Calculated formation energy, density, bulk modulus and volume per atom of crystals of space group Cm

UPET was used with PET-OMAD-S to calculate the formation energy, density, bulk modulus and volume per atom of the 18 crystals of space group Cm tabulated below.

| crystal | formation energy (eV/atom) | density (g/cm³) | bulk modulus (GPa) | volume per atom (Å³) |
|---|---|---|---|---|
| Zn2Cd2SeS3 | -0.6713 | 4.872 | 63.25 | 22.6 |
| Y2AlGa3N6 | -0.9903 | 5.286 | 151.58 | 13.0 |
| AlIn2BAs4 | -0.0177 | 5.173 | 67.01 | 22.8 |
| Al3SbAsP | -0.3345 | 3.575 | 64.77 | 23.9 |
| Si5SnC2 | 0.2771 | 3.638 | 111.65 | 16.2 |
| Zn3Cd3SeS5 | -0.6866 | 4.772 | 64.20 | 22.4 |
| Cd2TeSe | -0.4573 | 5.762 | 44.95 | 31.1 |
| HfTa6NbC4 | -0.6464 | 14.024 | 211.37 | 13.9 |
| Ga7As3P4 | -0.3594 | 4.688 | 71.60 | 21.2 |
| AlGaIn3Sb5 | -0.0865 | 5.424 | 45.65 | 32.1 |
| Sc2AlGaIn2N6 | -0.9244 | 5.184 | 151.77 | 13.4 |
| AlGa2In3As6 | -0.2548 | 5.225 | 58.21 | 25.4 |
| Al3Ga2As2P3 | -0.4496 | 3.613 | 74.72 | 21.3 |
| Zn5Te3Se2 | -0.4970 | 5.621 | 53.12 | 25.6 |
| SiGe | 0.0144 | 3.938 | 75.82 | 21.2 |
| AlInSbP | -0.1675 | 4.561 | 56.95 | 26.8 |
| Mg4ZnHgSe2S4 | -1.0491 | 3.827 | 55.00 | 23.5 |
| InB5As3N3 | -0.1865 | 4.970 | 135.32 | 12.1 |

Across the set, bulk modulus ranges from 44.95 GPa for Cd2TeSe to 211.37 GPa for HfTa6NbC4. There is a broad tendency for a larger volume per atom to go with a lower bulk modulus. One counter-example is HfTa6NbC4, whose volume per atom of 13.9 Å³ is larger than the 12.1 Å³ of InB5As3N3. Even so, its bulk modulus is higher, at 211.37 GPa compared with 135.32 GPa. Splitting the table, the 3 crystals that contain nitrogen average 146.22 GPa in bulk modulus, and the remainder 74.55 GPa.